We take 6 crystals of space group P4/mcc and compare their lattice parameter c, density and mean nearest-neighbour distance, calculated with PBEsol using SIESTA.

| crystal | c (Å) | density (g/cm³) | mean nearest-neighbour distance (Å) |
|---|---|---|---|
| Nb4NiSi | 4.94 | 8.09 | 2.56 |
| Nb4CoSi | 4.98 | 8.09 | 2.55 |
| Nb4FeSi | 5.04 | 7.99 | 2.55 |
| Nb4VSi | 5.10 | 7.54 | 2.62 |
| Nb4WSi | 5.15 | 9.41 | 2.62 |
| TaTe4 | 6.81 | 7.81 | 2.89 |

The lattice parameter c spans from Nb4NiSi, at 4.94 Å, to TaTe4, at 6.81 Å. Sort by lattice parameter c and the mean nearest-neighbour distance mostly climbs along, though a few crystals step out of line. The trend fails for Nb4FeSi and Nb4NiSi. Nb4FeSi leads in lattice parameter c, 5.04 Å to 4.94 Å, and yet its mean nearest-neighbour distance of 2.55 Å is smaller than the 2.56 Å of Nb4NiSi.